Crystals that contain aluminium compared by elastic constant C11, elastic constant C13 and formation energy

Here you will find 13 crystals that contain aluminium, each with its elastic constant C11, elastic constant C13 and formation energy as calculated in UPET at the PET-MAD-S 1.6 level.

| crystal | C11 (GPa) | C13 (GPa) | formation energy (eV/atom) |
|---|---|---|---|
| AlGaAg2Te4 (P3m1) | 59.5 | 29.29 | -0.288 |
| Th2Al (I4/mcm) | 83.9 | 38.30 | -0.326 |
| AlIn2P3 (I-4m2) | 123.8 | 53.64 | -0.479 |
| GaAlAs2 (R3m) | 128.1 | 31.66 | -0.530 |
| AlBAsN (P3m1) | 130.5 | 17.12 | -0.397 |
| AlPbS2F (P4/mmm) | 171.3 | 41.31 | -1.602 |
| Al2GaB2P5 (R3m) | 183.6 | 47.74 | -0.328 |
| AlAg2Ir2As (P4mm) | 186.8 | 78.96 | -0.197 |
| NbAl3 (I4/mmm) | 217.0 | 53.82 | -0.472 |
| AlB3As2P2 (R3m) | 217.3 | 63.55 | -0.162 |
| Al10WMo (P312) | 235.9 | 61.59 | -0.218 |
| Al6AsN5 (P3m1) | 288.9 | 63.63 | -1.256 |
| Ta2AlC (R-3m) | 314.5 | 95.96 | -0.566 |

The highest elastic constant C11 belongs to Ta2AlC, and the lowest to AlGaAg2Te4. The elastic constant C13 mostly rises along with the elastic constant C11.

It does not hold for AlBAsN and Th2Al. Here the crystal with the higher elastic constant C11, AlBAsN (130.5 GPa against 83.9 GPa), is also the one whose elastic constant C13 is lower (17.12 GPa against 38.30 GPa). The same break in the trend shows up for Al10WMo and AlAg2Ir2As. Although Al10WMo has the higher elastic constant C11 of the two (235.9 GPa versus 186.8 GPa), its elastic constant C13 (61.59 GPa) is lower than that of AlAg2Ir2As (78.96 GPa).